# Calculated values of Poisson's ratio, minimum optical phonon frequency, phonon-limited resistivity at 300 K and elastic constant C44 for crystals of space group P-3m1

We report the Poisson's ratio, minimum optical phonon frequency, phonon-limited resistivity at 300 K and elastic constant C44 of 14 crystals of space group P-3m1. Each value was calculated with PBEsol, as implemented in the unnamed plane-wave code.

| crystal | Poisson's ratio | min. optical phonon at Γ (cm⁻¹) | resistivity from phonons at 300 K (μΩ cm) | C44 (GPa) |
|---|---|---|---|---|
| HfNbC2 | 0.248 | 50.77 | 69.56 | 112.9 |
| Ti2VC3 | 0.207 | 196.78 | 27.57 | 222.2 |
| Al2CuRu3 | 0.296 | 132.40 | 26.76 | 90.8 |
| AlCu2Ru | 0.320 | 97.24 | 20.71 | 68.9 |
| Hf2TaC3 | 0.196 | 106.06 | 17.73 | 232.2 |
| In3Ir2 | 0.340 | 91.00 | 17.51 | 49.0 |
| Ti2TaC2N | 0.211 | 153.84 | 15.34 | 229.6 |
| WMo3N4 | 0.253 | 94.25 | 15.05 | 233.3 |
| Zr2HfN3 | 0.249 | 124.43 | 12.33 | 201.7 |
| Zr3C2N | 0.202 | 143.69 | 11.64 | 192.4 |
| CuIr | 0.312 | 78.21 | 11.08 | 74.1 |
| CoAuSn2 | 0.324 | 98.60 | 10.57 | 61.0 |
| CuPdSn2 | 0.352 | 120.00 | 8.52 | 62.8 |
| In2CuAu | 0.403 | 95.83 | 8.01 | 37.0 |

Values of the elastic constant C44 lie between 37.0 GPa, for In2CuAu, and 233.3 GPa, for WMo3N4. Where the Poisson's ratio is higher, the elastic constant C44 is usually lower.

The trend does not hold for WMo3N4 and Zr3C2N. Although the Poisson's ratio of WMo3N4 is higher (0.253 compared with 0.202), its elastic constant C44 is higher, at 233.3 GPa against 192.4 GPa. The Poisson's ratio of HfNbC2 (0.248) is close to that of Zr2HfN3 (0.249), whereas their elastic constant C44 differs clearly, 112.9 GPa compared with 201.7 GPa. Separating the 4 crystals that contain nitrogen from the rest gives a mean elastic constant C44 of 214.2 GPa for this group and 101.1 GPa for the remainder.